### A table of minimum direct gaps for crystals of space group P4/mmm that contain oxygen

For 8 crystals of space group P4/mmm that contain oxygen, the minimum direct gaps were calculated with LDA. The calculations were done in FLEUR. The table shows the results. Before these calculations, all structures were relaxed with r2SCAN. Unlike the other values, the mean atomic mass is not a result of the calculations. It is taken from the formula.

\begin{tabular}{lrr}
\hline
crystal & minimum direct gap (eV) & mean atomic mass (u) \\
\hline
Sr2ZrTiO6 & 2.4 & 41 \\
SrZrAl2O6 & 2.3 & 33 \\
Sr2TiSnO6 & 2.3 & 44 \\
NaLaTi2O6 & 2.1 & 35 \\
Ba2ZrTiO6 & 1.9 & 51 \\
CaTi2PbO6 & 1.6 & 44 \\
Ti2SnPbO6 & 1.0 & 52 \\
Ba2ScNbO6 & 0.7 & 51 \\
\hline
\end{tabular}

Most crystals with a larger minimum direct gap show a lower mean atomic mass. This does not have to hold for every pair. One exception can be seen when Sr2ZrTiO6 is compared with SrZrAl2O6. Sr2ZrTiO6 has the larger minimum direct gap, 2.4 eV against 2.3 eV. But its mean atomic mass is higher, 41 u against 33 u.